## Films with (010) faces: calculated electron affinity and ionisation energy

Using the unnamed code with r2SCAN, I calculated the electron affinity and ionisation energy of 12 films with (010) faces, as listed below.

```
crystal               crystal structure                     film  electron affinity (eV)  ionisation energy (eV)
NiWO4(010)                         P2/c                   11.2 Å                   6.122                    7.83
MgZn2O3(010)                       Imm2                   14.7 Å                   4.149                    6.26
AlGa3As2P2(010)                      Cm                    3.9 Å                   3.633                    5.75
MgZnO2(010)                      Pmc2_1                    5.6 Å                   2.894                    5.40
RuAs2(010)                         Pnnm                   15.4 Å                   4.873                    5.19
Al5Ga5In5Sb6As9(010)                  –  10 Å, Sb at the surface                   4.111                    4.66
YGaIn2N4(010)                        Cm                    5.4 Å                   3.755                    4.55
BaH2(010)                          Pnma                    4.1 Å                   1.206                    4.45
SrCaZn4P4(010)                     C2/m                    8.0 Å                   2.558                    4.18
YSc2In2N5(010)                     Imm2                    9.2 Å                   2.633                    4.03
Sc4AlGaN6(010)                     C2/m                    9.2 Å                   2.156                    3.56
Sr2FeO3(010)                       Immm                    7.6 Å                   1.669                    2.18
```

The electron affinity ranged from 1.206 eV for BaH2(010) up to 6.122 eV for NiWO4(010). Crystals with a larger electron affinity mostly had a higher ionisation energy as well. One exception was RuAs2(010): its electron affinity was larger than that of AlGa3As2P2(010) (4.873 eV against 3.633 eV), yet its ionisation energy was lower (5.19 eV against 5.75 eV). Another exception was Al5Ga5In5Sb6As9(010). Its electron affinity of 4.111 eV was larger than the 2.894 eV of MgZnO2(010), but its ionisation energy, 4.66 eV, was lower than the 5.40 eV of MgZnO2(010).